### Table of entropy at 298 K, effective hole mass and longitudinal speed of sound for crystals that contain germanium

We list 12 crystals that contain germanium in the table below. Each row shows the entropy at 298 K, effective hole mass and longitudinal speed of sound of one crystal. These values were computed with PBEsol in VASP.

| crystal | entropy at 298 K (J/(K·mol of atoms)) | hole mass (mₑ) | longitudinal speed of sound (km/s) |
|---|---|---|---|
| MgGeN2 (I-42d) | 14.7 | 0.5 | 7.72 |
| GeO2 (I4_1/amd) | 15.7 | 2.3 | 7.40 |
| ZnGeN2 (R-3m) | 20.2 | 0.6 | 6.97 |
| Si5Ge (P3m1) | 21.7 | 0.2 | 7.69 |
| SiGe (P-6m2) | 25.9 | 0.2 | 6.30 |
| Ba3Al3SiGe2H3 (R3) | 26.1 | 0.7 | 4.84 |
| Ba2SrAl3Ge3H3 (R3) | 26.6 | 1.0 | 4.79 |
| GeS2 (I-42d) | 29.7 | 0.6 | 3.54 |
| HfNiGe (half-Heusler) | 30.4 | 0.5 | 5.14 |
| Hf4Ni4Ge3Sn (P-43m) | 31.2 | 0.5 | 5.05 |
| MgGeAs2 (I-42d) | 33.3 | 0.1 | 4.66 |
| Sr2Ge (Pnma) | 44.9 | 0.2 | 3.53 |

As a rule, a higher longitudinal speed of sound goes with a lower entropy at 298 K in this table. HfNiGe and Ba3Al3SiGe2H3 go against this tendency. The longitudinal speed of sound of HfNiGe is higher, at 5.14 km/s against 4.84 km/s. Yet its entropy at 298 K is higher, at 30.4 J/(K·mol of atoms) against 26.1 J/(K·mol of atoms). Another counterexample involves Hf4Ni4Ge3Sn and Ba2SrAl3Ge3H3. Of the two, Hf4Ni4Ge3Sn has the higher longitudinal speed of sound: 5.05 km/s, while Ba2SrAl3Ge3H3 has 4.79 km/s. Still, Hf4Ni4Ge3Sn has an entropy at 298 K of 31.2 J/(K·mol of atoms), which is higher than the 26.6 J/(K·mol of atoms) of Ba2SrAl3Ge3H3.